Listed below are 15 crystals of space group I-42m together with their effective hole mass and band gap, as calculated in GPAW at the PBE level. The mean atomic mass in the table is not a calculated result. It follows directly from the chemical formula.

```
crystal       hole mass (mₑ)  mean atomic mass (u)  band gap (eV)
NaLaHf2O6               1.22                    61            3.9
LaLuAl2O6               1.11                    46            3.9
LaYAl2O6                1.09                    38            3.7
ZrHf2TiO8               1.67                    52            3.3
Zr2GeSnO8               2.14                    42            2.3
NaScSn2O6               1.11                    40            1.6
NaMn2InS4               1.76                    47            1.6
NaMn2InSe4              1.63                    70            1.4
SrSn2PbO6               1.48                    63            1.4
ScZn2CuSe4              0.97                    69            1.3
BaSn2PbO6               1.73                    68            1.2
NaMn2InTe4              1.36                    95            1.1
Na2InAgH4O4             0.25                    28            0.6
Sc2GaInCd2C4            0.99                    55            0.4
Mg2Sc2GaInC4            4.72                    37            0.3
```

Of the crystals listed, Mg2Sc2GaInC4 has the largest effective hole mass (4.72 mₑ) and Na2InAgH4O4 the smallest (0.25 mₑ). Across the table, the mean atomic mass does not follow the effective hole mass in any clear way. Consider NaMn2InS4 1.76 mₑ, NaMn2InSe4 1.63 mₑ, NaMn2InTe4 1.36 mₑ. Here a single element moves down its group, and with each step the effective hole mass becomes smaller.